Table of bulk modulus and mean nearest-neighbour distance for crystals that contain oxygen

The table lists 7 crystals that contain oxygen. For each, it gives the bulk modulus and mean nearest-neighbour distance. All values were calculated with RPBE in SIESTA 5.4.2.

```
crystal           bulk modulus (GPa)  mean nearest-neighbour distance (Å)
ScAlO3 (R3c)                   169.2                                 1.94
Mg3ZnO4 (Pm-3m)                143.7                                 2.17
LaSc3O6 (R3)                   136.3                                 2.12
MgZnCd2O4 (Pm)                 105.5                                 2.07
Ca2CrWO8 (I-4m2)                66.3                                 1.85
SiO2 (P3_121)                   39.0                                 1.64
SiO2 (P4_12_12)                 23.9                                 1.64
```

A larger mean nearest-neighbour distance mostly goes with a higher bulk modulus. The link is not strict. LaSc3O6 and ScAlO3 break this trend. LaSc3O6 has the larger mean nearest-neighbour distance of the two, 2.12 Å against 1.94 Å. Yet its bulk modulus is lower: 136.3 GPa against 169.2 GPa.